# Results for crystals of three elements: heat capacity at 300 K and formation energy

We calculate heat capacity at 300 K and formation energy for 12 crystals of three elements with PBEsol, running VASP, and list the results below.

| crystal | isobaric heat capacity at 300 K (J/(K·mol of atoms)) | formation energy (eV/atom) |
|---|---|---|
| Hf3TiH8 (I4/mmm) | 9.7 | −0.59 |
| Nb2MoB6 (R-3m) | 17.0 | −0.64 |
| BeHgS2 (R3m) | 21.6 | −0.49 |
| Ta2AsP (Pc) | 22.6 | −0.79 |
| CdHgS2 (Cm) | 23.3 | −0.39 |
| NiSbS (P2_13) | 23.7 | −0.41 |
| Ga4Sb3As (P-43m) | 23.8 | −0.15 |
| MgZnTe2 (R3m) | 23.8 | −0.59 |
| Na8SeS3 (Pm-3m) | 24.3 | −1.06 |
| Al3Ga5Au4 (P-43m) | 24.4 | −0.33 |
| NiCuSn (I4/mmm) | 24.6 | −0.15 |
| BaPb3F8 (Pm-3m) | 25.0 | −2.75 |

The heat capacity at 300 K is highest for BaPb3F8 (25.0 J/(K·mol of atoms)) and lowest for Hf3TiH8 (9.7 J/(K·mol of atoms)). For this set, knowing the heat capacity at 300 K tells us little about the formation energy. NiCuSn matches BaPb3F8 closely in heat capacity at 300 K (24.6 J/(K·mol of atoms) against 25.0 J/(K·mol of atoms)) but not in formation energy, where it has −0.15 eV/atom against −2.75 eV/atom.